Formation energy, density of states near the Fermi level and volume per atom across crystals of space group R3

Using the unnamed code at the r2SCAN level, we have calculated the formation energy, density of states near the Fermi level and volume per atom of 11 crystals of space group R3, and the table below sets them side by side. We should add that the mean atomic mass does not come from the calculations, since it is fixed by the chemical formula alone.

| crystal | mean atomic mass (u) | formation energy (eV/atom) | DOS within 0.2 eV of the Fermi level (states/eV per atom) | volume per atom (Å³) |
|---|---|---|---|---|
| Al3Co4Si | 43.1 | −0.40 | 0.757 | 11.43 |
| Al4CoPt3 | 94.0 | −0.89 | 0.562 | 13.92 |
| MgZnW2O6 | 55.3 | −2.00 | 0.518 | 10.58 |
| TiFe2BiO6 | 46.5 | −1.92 | 0.466 | 11.61 |
| Ni4PtSi3 | 64.3 | −0.41 | 0.455 | 11.77 |
| Ni4Si3Sn | 54.7 | −0.18 | 0.383 | 12.51 |
| Ga7Sn | 75.8 | 0.13 | 0.375 | 19.56 |
| Ni4Si3Ge | 49.0 | −0.28 | 0.314 | 11.53 |
| Pd4Si3Ge | 72.8 | −0.29 | 0.268 | 14.58 |
| Al4NiPt3 | 94.0 | −0.99 | 0.179 | 13.97 |
| Na2Sb2S3O3 | 43.4 | −0.88 | 0.134 | 18.70 |

In most cases, a crystal with a larger volume per atom has a lower density of states near the Fermi level, though this should be read as a tendency rather than a strict rule. Looking closely, Al4CoPt3 and Ni4Si3Ge do not fit the pattern. The volume per atom is 13.92 Å³ for Al4CoPt3 and 11.53 Å³ for Ni4Si3Ge, while the density of states near the Fermi level is 0.562 states/eV per atom for Al4CoPt3 and 0.314 states/eV per atom for Ni4Si3Ge, so the density of states near the Fermi level of Al4CoPt3 is higher. Another case of this kind is Ga7Sn set beside Al4NiPt3: the volume per atom of Ga7Sn is larger (19.56 Å³ versus 13.97 Å³), whereas its density of states near the Fermi level is higher, 0.375 states/eV per atom against 0.179 states/eV per atom for Al4NiPt3. Calculations of this kind do not tell us whether all of these crystals can actually be made, and some of them exist only on paper.